# Density and volume per atom for crystals that contain tin

This table collects 13 crystals that contain tin together with their density and volume per atom. The values come from calculations with PBE, run in VASP. The mean atomic mass in the table is not a result of the calculations. It follows directly from the chemical formula.

```
crystal              density (g/cm³)  mean atomic mass (u)  volume per atom (Å³)
Ni2AuSn (F-43m)                 11.8                 108.3                15.281
Ni3Sn4 (C2/m)                    8.4                  93.0                18.351
Ba4HfSn3O12 (Im-3m)              7.2                  63.8                14.709
SnTe (WC type)                   6.2                 123.2                32.909
Ge2SnC2 (R3m)                    6.0                  57.6                15.833
Ge3Sn8C3 (Cm)                    5.9                  86.0                24.254
SnPbF4 (P2_1)                    5.8                  67.0                19.137
SrAl2SnO6 (R32)                  5.5                  35.6                10.771
Ti2NbSnO8 (Imm2)                 5.2                  36.3                11.579
Si3Ge2SnC2 (Pm)                  4.6                  46.5                16.790
ZrSi5SnC5 (P3)                   4.4                  34.2                12.775
VSi4SnC4 (P3m1)                  4.2                  33.0                13.123
Ca3SnS (Pm-3m)                   3.0                  54.2                30.001
```

There is a tendency here: a higher mean atomic mass usually goes along with a larger volume per atom. Ni2AuSn and Ca3SnS go against this. With 108.3 u, Ni2AuSn has the higher mean atomic mass (for Ca3SnS it is 54.2 u), but the volume per atom of Ni2AuSn, 15.281 Å³, is smaller than that of Ca3SnS, 30.001 Å³. Ba4HfSn3O12 and Si3Ge2SnC2 are another exception: Ba4HfSn3O12 has the higher mean atomic mass (63.8 u against 46.5 u), yet its volume per atom is smaller than that of Si3Ge2SnC2 (14.709 Å³ against 16.790 Å³).